The table lists the elastic constant C11, Young's modulus and mean nearest-neighbour distance of 8 crystals of space group P-42m, calculated with PET-MAD-S 1.6 in UPET.

| crystal | C11 (GPa) | Young's modulus (GPa) | mean nearest-neighbour distance (Å) |
|---|---|---|---|
| ScAlGa2N4 | 248.87 | 221.5 | 1.944 |
| YGa6InN8 | 231.00 | 201.7 | 1.997 |
| Si14GeC | 157.82 | 155.1 | 2.227 |
| MgZn2CdS4 | 84.80 | 66.3 | 2.385 |
| Si14GePb | 127.53 | 121.6 | 2.386 |
| Cu2AuAsSe4 | 81.88 | 42.0 | 2.428 |
| Ga4Sb2AsP | 91.25 | 90.4 | 2.484 |
| Al4Sb2AsP | 89.93 | 86.4 | 2.495 |

In most cases, a crystal with a higher elastic constant C11 has a smaller mean nearest-neighbour distance. Against this tendency, Ga4Sb2AsP has a higher elastic constant C11 than MgZn2CdS4 (91.25 GPa against 84.80 GPa) and still a larger mean nearest-neighbour distance (2.484 Å against 2.385 Å).